For 6 point defects in crystals that contain sulfur, we calculated the maximum gap near the Fermi level, distance to the site's neighbours and change in volume per atom with PBEsol, using the unnamed code. The results are given below.

\begin{tabular}{lrrrrr}
\hline
crystal & crystal structure & defect & max. gap near the Fermi level (eV) & mean distance to neighbours (Å) & change in volume (\%) \\
\hline
CdS & zinc blende & 6.25\% I & 1.0 & 2.96 & 3.48 \\
KInP2S7 & C2 & Si-doped, cell of 33 atoms & 1.9 & 2.14 & 0.31 \\
AlCuS2 & I-42d & Pb-doped, cell of 32 atoms & 1.2 & 2.64 & 3.24 \\
InAgS2 & I-42d & Pb-doped, cell of 32 atoms & 0.3 & 2.67 & 1.40 \\
Cu2ZnSnS4 & I-4 & Lu-doped, cell of 32 atoms & 0.3 & 2.52 & 0.44 \\
BaSn3S4 & Pm & In-doped, cell of 32 atoms & 0.3 & 2.62 & -0.21 \\
\hline
\end{tabular}

CdS with 6.25% I has the largest distance to the site's neighbours in the table, and Si-doped KInP2S7 has the smallest distance to the site's neighbours. A larger distance to the site's neighbours is, in most cases, accompanied by a larger change in volume per atom. Compared with Pb-doped AlCuS2, Pb-doped InAgS2 has a larger distance to the site's neighbours (2.67 Å against 2.64 Å) but a smaller change in volume per atom (1.40 % against 3.24 %), contrary to the trend.